A look at band gaps in crystals of space group P-4m2

None of the values below were measured. The band gaps of these 11 crystals of space group P-4m2 were calculated with PBE in Elk. Before these calculations, the crystal structures had been relaxed with LDA. Of all the numbers in the table, only the mean atomic mass is fixed by the formula instead of calculated.

```
crystal	mean atomic mass (u)	band gap (eV)
TaNb3Co8	78	0.00
HgCdSe2	118	0.00
CdPbBi2	184	0.00
CdGeBi2	151	0.00
Hg2SeS	128	0.00
MgHgSe2	96	0.72
Ti2Pt2SiGe	98	0.89
Al2AsP	40	1.20
LaTaO4	64	2.03
ZrTiO4	34	2.47
TaAlO4	45	3.18
```

For band gap, the 3 crystals that contain oxygen average 2.56 eV, against 0.35 eV for the others. By and large, the larger the band gap, the lower the mean atomic mass. Not every pair fits. With a band gap of 0.89 eV, Ti2Pt2SiGe is ahead of TaNb3Co8 at 0.00 eV, but its mean atomic mass of 98 u is higher than the 78 u of TaNb3Co8.